### Bulk modulus, Young's modulus and density of crystals that contain zirconium

In the following table, 15 crystals that contain zirconium are compared by their bulk modulus, Young's modulus and density. These values come from calculations with SevenNet-l3i5 in SevenNet.

```
crystal                 bulk modulus (GPa)  Young's modulus (GPa)  density (g/cm³)
La3ZrO (Pm-3m)                          62                  48.47            6.623
Zr3P4 (I-43d)                          150                 117.94            5.359
Zr3GaMo3Sn (R3)                        151                 143.90            8.432
ZrGe2SnO6 (P4/mmm)                     166                 148.88            5.514
BaCaZr2O6 (Pmm2)                       125                 151.92            5.009
ZrTa3Si8 (Cm)                          170                 157.92            7.688
Zr4Ni7Ge6 (Im-3m)                      155                 158.42            8.237
Ba4ZrHfPb2O12 (I4/mmm)                 126                 188.00            7.505
Ba3Zr2Nb2O12 (R-3m)                    159                 228.62            5.619
Zr2Hf2TiO10 (R-3m)                     241                 247.06            7.660
Zr4Ta3VC4N4 (P3m1)                     259                 257.65            9.166
ZrHf2TiN4 (P4mm)                       260                 319.18           10.036
Zr2HfCN2 (Immm)                        231                 328.32            8.946
Zr2V2C3N (R-3m)                        249                 348.47            6.352
ZrHfCN (P4/mmm)                        256                 372.58            9.883
```

ZrHf2TiN4 has the highest density in the table (10.036 g/cm³), while the lowest density belongs to BaCaZr2O6 (5.009 g/cm³). Crystals with a higher bulk modulus mostly have a higher density as well, although this is a tendency and not a strict rule. An exception is Zr2V2C3N: its bulk modulus is higher than that of Zr3GaMo3Sn (249 GPa against 151 GPa), yet its density is lower (6.352 g/cm³ against 8.432 g/cm³).